Calculations with PBE in the unnamed code gave the change in volume per atom, density of states near the Fermi level and substitution energy listed here. The table holds 16 tantalum-doped crystals.

```
crystal	crystal structure	defect	change in volume (%)	DOS within 0.4 eV of the Fermi level (states/eV per atom)	substitution energy (eV)
NbVN2	Pmm2	Ta-doped, cell of 32 atoms	1.522	0.2	-0.161
VPt3	Cu3Au type	Ta-doped, cell of 32 atoms	0.930	1.0	-0.821
IrWO5	Amm2	Ta-doped, cell of 28 atoms	0.679	0.3	-2.416
TiSi	Cmmm	Ta-doped, cell of 32 atoms	0.561	0.6	0.612
Nb2W	P-3m1	Ta-doped, +1% biaxial strain in the (0001) plane, cell of 27 atoms	0.370	1.0	0.091
WGe2	Immm	Ta-doped, +0.8% biaxial strain in the (100) plane, cell of 27 atoms	0.307	0.3	-0.783
Ti3Al2W3C4	P-3m1	Ta-doped, cell of 48 atoms	0.228	0.4	0.927
TiAl3	I4/mmm	Ta-doped, cell of 32 atoms	0.087	0.4	0.613
NbMoN2	P3m1	Ta-doped, cell of 32 atoms	0.040	0.3	0.213
NbN	NiAs type	Ta-doped, cell of 36 atoms	0.007	0.2	0.118
HfOs2	P6_3/mmc	Ta-doped, cell of 36 atoms	-0.390	0.9	0.910
Zr4WC5	R-3m	Ta-doped, cell of 40 atoms	-0.530	0.2	0.398
HfTi3	P4/mmm	Ta-doped, cell of 32 atoms	-0.731	1.7	0.079
ScCu	CsCl type	Ta-doped, cell of 32 atoms	-0.765	0.9	1.345
Zr4Co7Ge6	Im-3m	Ta-doped, cell of 34 atoms	-0.768	0.6	1.394
HfSi	Pnma	Ta-doped, cell of 32 atoms	-0.793	0.3	0.798
```

The largest change in volume per atom in the table belongs to Ta-doped NbVN2. The smallest belongs to Ta-doped HfSi. As a rule, a higher substitution energy comes with a smaller change in volume per atom. The rule is not strict. Compare Ta-doped Ti3Al2W3C4 with Ta-doped HfTi3. Ta-doped Ti3Al2W3C4 has the higher substitution energy: 0.927 eV against 0.079 eV. Its change in volume per atom is larger, though: 0.228 % against -0.731 %. For the 3 crystals that contain hafnium, the mean change in volume per atom comes to -0.638 %. For all other crystals, it comes to 0.205 %. All defects here are neutral. The energies refer to exchanging atoms with the pure elements.